Bulk modulus, longitudinal speed of sound and elastic constant C44 of crystals that contain zinc from calculation

In the following table you will find 15 crystals that contain zinc together with their bulk modulus, longitudinal speed of sound and elastic constant C44. All of these numbers were calculated with MACE-MPA-0 in MACE 0.3.16.

| crystal | structure | bulk modulus (GPa) | longitudinal speed of sound (km/s) | C44 (GPa) |
|---|---|---|---|---|
| ZnNi3C | Pm-3m | 181 | 5.871 | 51.5 |
| ZnSnO3 | R32 | 157 | 5.860 | 46.3 |
| Zn5CuO6 | P31m | 126 | 5.571 | 29.3 |
| Mg3Zn4O7 | R3m | 124 | 6.540 | 38.2 |
| Ca4ZnO5 | I4/mmm | 111 | 7.413 | 76.8 |
| Ti2Zn | P6_3/mmc | 111 | 5.842 | 52.9 |
| ZrZn2In | P4/mmm | 96 | 4.834 | 70.8 |
| ScZn5 | P6/mmm | 80 | 4.822 | 57.3 |
| LaZnPd2 | P6_3/mmc | 75 | 3.700 | 26.0 |
| Zn2BeHgS4 | P3m1 | 68 | 4.695 | 24.6 |
| LiZnAs | half-Heusler | 60 | 4.766 | 37.3 |
| Zn5HgSe3S3 | P3m1 | 58 | 4.235 | 22.4 |
| ZnAg2SnS4 | I-42m | 52 | 4.004 | 24.5 |
| MgZnCd2Se2S2 | P3m1 | 49 | 4.077 | 14.4 |
| Li4ZnAg2Sn | R3m | 41 | 3.630 | 15.7 |

On the whole, the longitudinal speed of sound is higher where the elastic constant C44 is higher, though not in every case. The tendency does not hold for ZrZn2In and Mg3Zn4O7. The elastic constant C44 of ZrZn2In is 70.8 GPa and that of Mg3Zn4O7 is 38.2 GPa, but the longitudinal speed of sound of ZrZn2In, 4.834 km/s, is lower than the 6.540 km/s of Mg3Zn4O7. The tendency is likewise broken by ScZn5 and ZnSnO3: the elastic constant C44 is higher for ScZn5 (57.3 GPa) than for ZnSnO3 (46.3 GPa), but the longitudinal speed of sound is lower for ScZn5 (4.822 km/s) than for ZnSnO3 (5.860 km/s).

Whether all of these crystals can be made is not something these calculations reveal, and some exist only on paper.